**Crystals of space group Cm: density and band gap**

Below are 10 crystals of space group Cm with their density and band gap. All values were calculated with PBE using VASP 6.6.1.

\begin{tabular}{lrr}
\hline
crystal & density (g/cm³) & band gap (eV) \\
\hline
Ta5VC2N4 & 12.459 & 0.0 \\
FeCoNi2B4 & 7.167 & 0.0 \\
Ni7PtSi8 & 6.819 & 0.0 \\
In3Cu5O4 & 6.069 & 0.0 \\
GaIn5As4P2 & 5.051 & 0.0 \\
Ca2Mg4Bi3P & 4.899 & 0.5 \\
Si3Ge4Sn3 & 4.636 & 0.0 \\
Mg2Zn2Cd2S5O & 3.807 & 1.3 \\
Al6SbAs4P & 3.531 & 1.3 \\
MgZnH3F & 3.034 & 1.8 \\
\hline
\end{tabular}

The highest density in the table belongs to Ta5VC2N4 (12.459 g/cm³), the lowest to MgZnH3F (3.034 g/cm³). As a rule, a higher density goes with a smaller band gap, though not in every case. The tendency fails for Ca2Mg4Bi3P and Si3Ge4Sn3. Although Ca2Mg4Bi3P has the higher density (4.899 g/cm³ against 4.636 g/cm³), its band gap is larger (0.5 eV against 0.0 eV). Averaged over the 3 crystals that contain magnesium, the density is 3.913 g/cm³. For the remaining crystals it is 6.533 g/cm³. Remark: with PBE, volumes are usually a little above measured ones, and densities a little below.